Calculated with LAK in VASP 6.6.1, the electron affinity, ionisation energy and band gap of 10 films that contain arsenic are collected in the table below. All calculations start from structures relaxed with PBEsol.

| crystal | crystal structure | film | electron affinity (eV) | ionisation energy (eV) | band gap (eV) |
|---|---|---|---|---|---|
| B3BiSbAs(11-20) | P3m1 | 7.3 Å | 4.24 | 4.751 | 0.508 |
| In3Sb2As(100) | I-4m2 | 6.8 Å | 4.36 | 4.756 | 0.395 |
| NaBeAs(11-20) | P6_3/mmc | 7.6 Å | 2.63 | 4.784 | 2.154 |
| Ga3In2As3P2(010) | Imm2 | 4.1 Å | 3.58 | 5.145 | 1.565 |
| GaInAs2(100) | Pmn2_1 | 8.3 Å | 3.68 | 5.243 | 1.566 |
| BAs(110) | zinc blende | 10.1 Å | 4.59 | 5.412 | 0.822 |
| GaIn4As2P3(11-20) | R3m | 4.2 Å | 3.53 | 5.562 | 2.030 |
| Si4AsN3O2(110) | – | 9 Å, As at the surface | 4.58 | 5.686 | 1.109 |
| BiAsO4(001) | I4_1/a | 5.8 Å | 4.25 | 7.590 | 3.345 |
| Cd2As2O7(110) | C2/m | 16.4 Å | 5.10 | 7.637 | 2.542 |

- Ionisation energy and band gap tend to rise together here: a larger band gap mostly comes with a higher ionisation energy.
- Not every pair follows this. For NaBeAs(11-20), the band gap is larger than for Si4AsN3O2(110) (2.154 eV against 1.109 eV), but the ionisation energy is lower (4.784 eV against 5.686 eV).
- Ga3In2As3P2(010) and BAs(110) also run against the trend. With 1.565 eV against 0.822 eV, Ga3In2As3P2(010) has the larger band gap, but its ionisation energy of 5.145 eV is lower than the 5.412 eV found for BAs(110).